# Table of density and minimum direct gap for crystals that contain oxygen

Calculations with PBE, run in the unnamed code, provide the density and minimum direct gap of the 14 crystals that contain oxygen below.

| crystal | density (g/cm³) | minimum direct gap (eV) |
|---|---|---|
| LuPO4 (I4_1/amd) | 6.31 | 5.825 |
| LaPO4 (I4_1/amd) | 4.59 | 4.710 |
| Y2TaPO8 (Cm) | 6.05 | 3.333 |
| Ba2ScSbO6 (Fm-3m) | 6.27 | 3.291 |
| Be3CdO4 (I-42m) | 4.72 | 3.049 |
| ScGa3O6 (Cm) | 5.25 | 2.624 |
| CaGa4O7 (C2/c) | 4.25 | 2.535 |
| SrTi2PbO6 (P4mm) | 6.37 | 2.472 |
| TiSiN2O (P2_1) | 2.77 | 2.466 |
| TiO2 (P2_1/c) | 4.43 | 2.397 |
| MgZnO2 (Cmmm) | 3.95 | 2.023 |
| NaBiO2 (P4mm) | 6.48 | 1.540 |
| Ti3GeO8 (C2/m) | 4.56 | 1.424 |
| HfGeO4 (P-4m2) | 7.97 | 1.030 |

LuPO4 shows the largest minimum direct gap in the table, at 5.825 eV, while HfGeO4 shows the smallest minimum direct gap, at 1.030 eV. No clear pattern connects the minimum direct gaps in this table with the densities. SrTi2PbO6 and TiSiN2O have nearly the same minimum direct gap (2.472 eV and 2.466 eV) but clearly different densities (6.37 g/cm³ and 2.77 g/cm³). The mean minimum direct gap is 4.623 eV for the 3 crystals that contain phosphorus and 2.259 eV for all other entries. Such calculations do not reveal whether each of these crystals can be made. A few of them exist only on paper.